## Computed transverse speed of sound, elastic constant C12, density and elastic constant C11 of selected crystals of space group P4/mmm

For 8 crystals of space group P4/mmm, the transverse speed of sound, elastic constant C12, density and elastic constant C11 were calculated with VASP at the PBE level and are given in the table.

```
crystal    transverse speed of sound (km/s)  C12 (GPa)  density (g/cm³)  C11 (GPa)
SnPbTeS                                 2.0         44             6.57         77
GaH2F                                   3.6         14             3.20        140
Ca2ZrPbO6                               3.5        121             5.37        221
ZnFeCo2                                 2.9        140             8.51        221
Ta2Cu                                   1.9        133            13.00        232
SrZr2SnO6                               3.8         83             5.53        300
BaSrHf2O6                               3.6         80             7.76        325
TaNbB2                                  4.0        198            10.05        448
```

Of all crystals in the table, Ta2Cu has the highest density, at 13.00 g/cm³. GaH2F has the lowest, at 3.20 g/cm³. For most crystals in the table, a higher elastic constant C12 corresponds to a higher density. One exception is Ca2ZrPbO6. Its elastic constant C12 is higher than that of SnPbTeS (121 GPa against 44 GPa), but its density, 5.37 g/cm³, is lower than that of SnPbTeS, 6.57 g/cm³.